Calculated band gaps of crystals that contain indium

The band gaps of 14 crystals that contain indium were computed with VASP, using HSEsol, and are shown in the following table. The calculations used structures that had first been relaxed with PBEsol. The mean atomic mass is given by the formula of each crystal and was not computed.

| crystal | mean atomic mass (u) | band gap (eV) |
|---|---|---|
| In2SbN (P-4m2) | 91 | 0.00 |
| AlInSbN (Pmm2) | 69 | 0.00 |
| YbIn2Sb2 (P-3m1) | 129 | 0.00 |
| Ga3InSb4 (P-43m) | 101 | 0.48 |
| Al2InP2N (P3m1) | 41 | 0.70 |
| AlGa3InAs5 (C2) | 73 | 1.24 |
| LuScInN3 (I4mm) | 63 | 1.50 |
| GaIn3P4 (P-4m2) | 67 | 1.54 |
| Al2In3P5 (R3m) | 55 | 1.84 |
| InBN2 (P-4m2) | 38 | 2.00 |
| AlInP2 (P-4m2) | 51 | 2.20 |
| InAlN2 (P-4m2) | 42 | 2.25 |
| ScGaInN3 (Pc) | 45 | 2.34 |
| ScInSi2O7 (C2) | 30 | 5.36 |

The mean band gap is 0.12 eV for the 4 crystals that contain antimony and 2.10 eV for all others. Crystals with a larger band gap mostly have a lower mean atomic mass.

The tendency does not hold for Al2In3P5 and Al2InP2N. With 1.84 eV against 0.70 eV, Al2In3P5 has the larger band gap, but with 55 u against 41 u, its mean atomic mass is higher. ScGaInN3 and InBN2 form a further exception. Of the two, ScGaInN3 has the larger band gap, 2.34 eV versus 2.00 eV for InBN2. Its mean atomic mass, however, is higher: 45 u for ScGaInN3 and 38 u for InBN2.